Calculated maximum gap near the Fermi level and maximum atomic spin moment of point defects in crystals that contain manganese

I calculated the maximum gap near the Fermi level and maximum atomic spin moment of 6 point defects in crystals that contain manganese with PBEsol+U, using SIESTA, and the values are collected below. The calculations start from structures previously relaxed with PBEsol.

\begin{tabular}{lrrrr}
\hline
crystal & crystal structure & defect & max. gap near the Fermi level (eV) & max. spin moment of an atom (μB) \\
\hline
LiMnRhO4 & Imma & Mn-on-Rh antisite, cell of 28 atoms & 0.29 & 3.29 \\
Li2MnF6 & P4\_2/mnm & F vacancy (site 2 of 2), cell of 35 atoms & 1.86 & 3.75 \\
NaMnO2 & P-1 & Mn vacancy, cell of 31 atoms & 0.50 & 3.76 \\
MnH4Cl2O2 & C2/m & Al-doped, cell of 36 atoms & 2.55 & 4.42 \\
MnWO4 & P2/c & Mo-doped, cell of 24 atoms & 1.10 & 4.55 \\
MnP2O6 & P-31m & Cl-doped, cell of 27 atoms & 2.89 & 4.72 \\
\hline
\end{tabular}

At the top of the range in maximum atomic spin moment is Cl-doped MnP2O6 with 4.72 μB, at the bottom the Mn-on-Rh antisite in LiMnRhO4 with 3.29 μB. As a tendency, I see a larger maximum atomic spin moment in the crystals whose maximum gap near the Fermi level is larger. The F vacancy in Li2MnF6 and the Mn vacancy in NaMnO2 go against this. The F vacancy in Li2MnF6 has the larger maximum gap near the Fermi level of the two (1.86 eV against 0.50 eV), but its maximum atomic spin moment of 3.75 μB is smaller than the 3.76 μB of the Mn vacancy in NaMnO2.